**Gap between filled and empty levels and distance to the site's neighbours for a set of sulfur-doped crystals that contain chlorine**

Table contents: gap between filled and empty levels and distance to the site's neighbours of 14 sulfur-doped crystals that contain chlorine, from PBEsol calculations performed with the unnamed plane-wave code.

```
crystal        crystal structure                                                              defect  gap between filled and empty levels (eV)  mean distance to neighbours (Å)
Cs3Rb3IBr2Cl3               Cmm2                                           S-doped, cell of 36 atoms                                     0.000                            3.813
Ac2BrClO2                   P4mm                                           S-doped, cell of 24 atoms                                     0.127                            3.585
Cs6Cl4O                     R-3c                                           S-doped, cell of 44 atoms                                     0.000                            3.511
Cs5RbCl6                   P-3m1                                           S-doped, cell of 36 atoms                                     0.000                            3.484
K4Br3Cl                    Im-3m                                           S-doped, cell of 32 atoms                                     0.000                            3.327
K3I2Cl                     P-3m1                                           S-doped, cell of 24 atoms                                     0.000                            3.311
K4BrCl3                     R-3m                                           S-doped, cell of 32 atoms                                     0.000                            3.217
KCl                         Immm    S-doped, −1% biaxial strain in the (110) plane, cell of 32 atoms                                     0.265                            3.160
Cd2H2BrClO2                 P3m1                                           S-doped, cell of 32 atoms                                     0.000                            2.731
LuYCl6                         –                                    S-doped, sheet, cell of 32 atoms                                     0.757                            2.670
LiCl                        Immm  S-doped, +1.5% biaxial strain in the (110) plane, cell of 54 atoms                                     0.244                            2.557
K2PtCl4                   P4/mmm                                           S-doped, cell of 28 atoms                                     0.213                            2.205
LiH3C3N3ClO3                 R3m                                           S-doped, cell of 56 atoms                                     0.327                            2.054
CsHClF                      Ima2                                           S-doped, cell of 32 atoms                                     0.618                            1.714
```

Crystals with a larger gap between filled and empty levels tend to have a smaller distance to the site's neighbours. For S-doped Ac2BrClO2 and S-doped K3I2Cl the trend does not hold: S-doped Ac2BrClO2 has the larger gap between filled and empty levels (0.127 eV, 0.000 eV for S-doped K3I2Cl), and its distance to the site's neighbours of 3.585 Å is larger than the 3.311 Å of S-doped K3I2Cl. The distance to the site's neighbours ranges from 1.714 Å for S-doped CsHClF to 3.813 Å for S-doped Cs3Rb3IBr2Cl3.